**Results for crystals of space group Pmmm: density and mean nearest-neighbour distance**

The table below lists the density and mean nearest-neighbour distance of 8 crystals of space group Pmmm, calculated with EAM in LAMMPS 22 Jul 2025. The column for mean atomic mass is computed from the formula of each crystal and is independent of the method used.

```
crystal,density (g/cm³),mean atomic mass (u),mean nearest-neighbour distance (Å)
Re7W,20.67,185.9,2.74
FeCoPt2,16.32,126.2,2.62
FeCoPd2,10.27,81.9,2.65
Cu3Pd,9.69,74.3,2.59
FeCoNi2,8.67,58.0,2.49
Al3Ni,4.18,34.9,2.61
Ti3Al5,3.47,34.8,2.83
Al5Cu,3.45,33.1,2.75
```

Of the crystals in the table, Ti3Al5 has the largest mean nearest-neighbour distance at 2.83 Å, and FeCoNi2 the smallest at 2.49 Å. In this table, the density shows no clear dependence on the mean nearest-neighbour distance. The mean nearest-neighbour distance does not follow a monotonic course in the series FeCoNi2 2.49 Å, FeCoPd2 2.65 Å, FeCoPt2 2.62 Å, even though only one element varies, down a group of the periodic table.